# Calculated substitution energy, distance to the site's neighbours and change in volume per atom of selenium-doped crystals

With PET-MAD-S 1.6 in UPET, the substitution energy, distance to the site's neighbours and change in volume per atom were calculated for 14 selenium-doped crystals, and the table collects the results.

\begin{tabular}{lrrrrr}
\hline
crystal & crystal structure & defect & substitution energy (eV) & mean distance to neighbours (Å) & change in volume (\%) \\
\hline
Hf5Te4 & I4/m & Se-doped, cell of 27 atoms & -0.64 & 2.80 & -1.034 \\
Mg3TeC & Pm-3m & Se-doped, cell of 40 atoms & -0.62 & 3.11 & -1.009 \\
TaCu3Te4 & P-43m & Se-doped, cell of 32 atoms & -0.51 & 2.46 & -0.836 \\
SrAg4Sb2 & R-3m & Se-doped, cell of 28 atoms & -0.84 & 3.16 & -0.711 \\
InSb & zinc blende & Se-doped, cell of 32 atoms & -0.50 & 2.80 & -0.557 \\
AlGa4Sb5 & R3m & Se-doped, cell of 30 atoms & -0.15 & 2.64 & -0.437 \\
Al2BAs3 & P3m1 & Se-doped, cell of 24 atoms & -0.38 & 2.17 & -0.070 \\
Al3In2As5 & Imm2 & Se-doped, cell of 30 atoms & -0.42 & 2.66 & 0.521 \\
Al3AsP2 & P3m1 & Se-doped, cell of 48 atoms & -0.24 & 2.54 & 0.583 \\
Ga2InAs3 & Cm & Se-doped, +0.8\% biaxial strain in the (10-10) plane, cell of 24 atoms & -0.18 & 2.62 & 0.796 \\
HgS & zinc blende & Se-doped, cell of 32 atoms & -0.03 & 2.66 & 0.810 \\
NiSbS & P2\_13 & Se-doped, cell of 24 atoms & 0.24 & 2.50 & 1.113 \\
MgCuAs & P4/nmm & Se-doped, cell of 24 atoms & -0.27 & 2.81 & 1.141 \\
Ir2P & antifluorite & Se-doped, cell of 24 atoms & 3.16 & 2.46 & 1.552 \\
\hline
\end{tabular}

The substitution energy and the change in volume per atom tend to increase together across the table. A counterexample is Se-doped AlGa4Sb5, whose substitution energy of -0.15 eV is higher than the -0.27 eV of Se-doped MgCuAs, while its change in volume per atom, -0.437 %, is smaller than the 1.141 % found for Se-doped MgCuAs. Of the crystals listed, Se-doped Ir2P has the highest substitution energy, at 3.16 eV, and Se-doped SrAg4Sb2 the lowest substitution energy, at -0.84 eV. Energies are for neutral defects whose atoms are exchanged with the pure elements.